### Young's modulus and Debye temperature of crystals that contain silicon

Here we look at 15 crystals that contain silicon. For each one, the Young's modulus and Debye temperature were computed with PET-OMat-S, using UPET, and the results are collected in the table.

| crystal | structure | Young's modulus (GPa) | elastic Debye temperature (K) |
|---|---|---|---|
| Ti2Si3C5 | P3m1 | 232 | 751.52 |
| LiFe3Co3SiGe3 | R3m | 192 | 458.67 |
| CoPt7Si8 | Pm | 167 | 316.47 |
| PdPtSi2 | P4/mmm | 20 | 112.88 |
| Si4GeSn | Imm2 | 111 | 406.87 |
| NiPd3Pt2Si3 | Pm | 124 | 279.59 |
| Si3Ge4Sn3 | R3m | 86 | 305.72 |
| Ti3MoSi4 | Pmm2 | 165 | 484.42 |
| Hf4TiSi2GeO16 | P-4m2 | 225 | 519.34 |
| VPt7Si5Ge3 | Pm | 147 | 288.42 |
| TiWSi2 | Pmc2_1 | 236 | 453.37 |
| ZrTiVSi6 | P2 | 236 | 622.61 |
| La2Ni4Si3Ge | Amm2 | 136 | 364.70 |
| Nb3Ru3Si2GeSn | Pm | 147 | 339.49 |
| PdRuSi2 | P2_1 | 198 | 424.61 |

In this table, Debye temperature and Young's modulus tend to move in the same direction, with a higher Debye temperature in most cases pairing with a higher Young's modulus. Not every pair follows this rule. Si4GeSn has a higher Debye temperature than VPt7Si5Ge3 (406.87 K against 288.42 K), yet its Young's modulus is lower: 111 GPa against 147 GPa. Judging by Debye temperature alone, you might expect the trend to hold for Ti3MoSi4 and PdRuSi2, since Ti3MoSi4 has the higher Debye temperature (484.42 K against 424.61 K). It does not hold here either: the Young's modulus of Ti3MoSi4, 165 GPa, is lower than the 198 GPa found for PdRuSi2. The 5 crystals that contain titanium have a mean Young's modulus of 219 GPa. For the others the mean is 133 GPa.